Crystals with the zinc-blende structure: volume per atom, density and band gap

Calculations with SG4 in VASP supply the volume per atom, density and band gap of 9 crystals with the zinc-blende structure, which the following table sets side by side. The formula alone fixes the mean atomic mass, so this column is not a computed result.

```
crystal  volume per atom (Å³)  density (g/cm³)  band gap (eV)  mean atomic mass (u)
MgTe                     33.2              3.8            2.3                  76.0
ZnTe                     27.9              5.8            1.3                  96.5
AlAs                     22.7              3.7            1.2                  51.0
GaAs                     22.6              5.3            0.5                  72.3
HgTe                     34.6              7.9            0.0                 164.1
HgS                      25.5              7.6            0.0                 116.3
HgSe                     29.0              8.0            0.0                 139.8
InSb                     34.6              5.7            0.0                 118.3
InAs                     28.1              5.6            0.0                  94.9
```

Crystals with a higher mean atomic mass mostly have a larger volume per atom as well. Compare HgS with MgTe. The mean atomic mass is higher for HgS, 116.3 u against 76.0 u, and still the volume per atom of HgS is smaller: 25.5 Å³ against 33.2 Å³. The mean atomic mass barely separates HgS (116.3 u) from InSb (118.3 u). The volume per atom does, with 25.5 Å³ against 34.6 Å³.